This memo collects calculated transverse speed of sound, formation energy, Poisson's ratio and longitudinal speed of sound for 14 crystals of space group Immm. The calculations were run with SevenNet-0 in SevenNet.

| crystal | transverse speed of sound (km/s) | formation energy (eV/atom) | Poisson's ratio | longitudinal speed of sound (km/s) |
|---|---|---|---|---|
| Sc4GaN5 | 4.88 | -1.590 | 0.27 | 8.659 |
| Zr4TiN5 | 3.92 | -1.699 | 0.33 | 7.729 |
| YSc4N5 | 4.74 | -1.884 | 0.28 | 8.512 |
| Ti4WN5 | 3.65 | -1.446 | 0.35 | 7.571 |
| SrLa3Bi2 | 1.09 | -0.687 | 0.40 | 2.684 |
| W2MoSi6 | 2.68 | -0.468 | 0.37 | 5.904 |
| ZrNb2O6 | 3.19 | -2.635 | 0.36 | 6.760 |
| Ta2NbC3 | 3.31 | -0.608 | 0.31 | 6.341 |
| TiRu2GeO8 | 3.42 | -1.610 | 0.36 | 7.267 |
| LuTa2AlO8 | 3.27 | -3.076 | 0.29 | 6.025 |
| MnFeNi5Pt | 2.32 | -0.072 | 0.35 | 4.818 |
| Sc4InN5 | 4.35 | -1.520 | 0.28 | 7.868 |
| Sc4AlN5 | 5.17 | -1.772 | 0.27 | 9.266 |
| HfSiSn2O8 | 3.56 | -2.305 | 0.30 | 6.705 |

- Of the crystals in the table, 4 contain scandium. Their mean Poisson's ratio is 0.28, while the remaining crystals average 0.34.
- In most cases, a higher transverse speed of sound goes together with a lower Poisson's ratio.
- Compare Ti4WN5 and LuTa2AlO8: the transverse speed of sound is higher for Ti4WN5 (3.65 km/s as opposed to 3.27 km/s), yet the Poisson's ratio of Ti4WN5 is higher, at 0.35 against 0.29.

It should be kept in mind that some of these crystals exist only on paper. Calculations like these cannot show whether they can be made.